# Films with (11-20) faces, calculated mean nearest-neighbour distance, band gap and work function

The table below lists the mean nearest-neighbour distance, band gap and work function of 7 films with (11-20) faces, calculated with PW91 in SIESTA.

| crystal | crystal structure | film | mean nearest-neighbour distance (Å) | band gap (eV) | work function (eV) |
|---|---|---|---|---|---|
| LuMg(11-20) | – | 10 Å, Lu at the surface | 3.22 | 0.000 | 2.63 |
| Cd2SeS(11-20) | R-3m | 6.0 Å | 2.73 | 0.000 | 4.77 |
| Ti(11-20) | P6/mmm | 6.8 Å | 2.67 | 0.000 | 3.75 |
| IrRu(11-20) | R-3m | 6.8 Å | 2.60 | 0.000 | 4.30 |
| CoCu(11-20) | WC type | 4.9 Å | 2.38 | 0.000 | 4.13 |
| NiAs(11-20) | – | 7 Å, Ni at the surface | 2.36 | 0.000 | 4.74 |
| Zr2CN(11-20) | R-3m | 4.9 Å | 2.26 | 0.000 | 2.92 |

For these crystals, knowing the work function tells you little about the mean nearest-neighbour distance. At the top of the range in mean nearest-neighbour distance sits LuMg(11-20) with 3.22 Å, and at the bottom Zr2CN(11-20) with 2.26 Å.